Calculations with SevenNet-0+D3(BJ) in SevenNet 0.13.0 provided the bulk modulus and mean nearest-neighbour distance of the 10 crystals that contain titanium listed here.

```
crystal	structure	bulk modulus (GPa)	mean nearest-neighbour distance (Å)
ZrTiCl8	P2	13	2.3384
HfTiBr2N2	P2_1/m	42	2.2350
Ba3HfTi2O9	Cmm2	137	2.1246
Ti2BrN2F	Pmm2	56	2.1023
NaCeTi2O6	Fm-3m	188	2.0933
TiO2	rutile	218	1.9564
TiO2	I4_1/amd	182	1.9414
HfTi2SiO8	Immm	220	1.8747
Ti2SiSnO8	Imm2	220	1.8682
TiSiO4	F222	73	1.6896
```

For Ti2BrN2F and NaCeTi2O6, the mean nearest-neighbour distance is 2.1023 Å and 2.0933 Å, nearly the same, whereas the bulk modulus is 56 GPa and 188 GPa. The mean nearest-neighbour distance and the bulk modulus tend to run in opposite directions: a larger mean nearest-neighbour distance usually comes with a lower bulk modulus. The tendency fails for TiO2 (rutile) and TiSiO4. Although TiO2 (rutile) has the larger mean nearest-neighbour distance, 1.9564 Å against 1.6896 Å, its bulk modulus of 218 GPa is higher than the 73 GPa of TiSiO4. Crystals that contain oxygen, 7 in this table, reach a mean bulk modulus of 177 GPa. The remaining crystals have a mean of 37 GPa.